## The band gaps of crystals that contain phosphorus

Below, the band gaps of 6 crystals that contain phosphorus are shown. These values were obtained from r2SCAN+rVV10 calculations in the unnamed plane-wave code. Unlike the other columns, the mean atomic mass is taken from the formula. No calculation is needed for it.

```
crystal    structure  band gap (eV)  mean atomic mass (u)
La2PI2         P-3m1            0.0                   113
InP      zinc blende            1.1                    73
BP       zinc blende            1.4                    21
AlP      zinc blende            1.9                    29
GaP             R-3m            1.0                    50
ZnSnP2         I-42d            1.3                    62
```

When the crystals are compared, a higher mean atomic mass is usually matched by a smaller band gap. One exception is InP compared with GaP: InP has the higher mean atomic mass of the two (73 u against 50 u), yet its band gap is larger (1.1 eV against 1.0 eV). At the top of the range in band gap stands AlP, with 1.9 eV. At the bottom stands La2PI2, with 0.0 eV.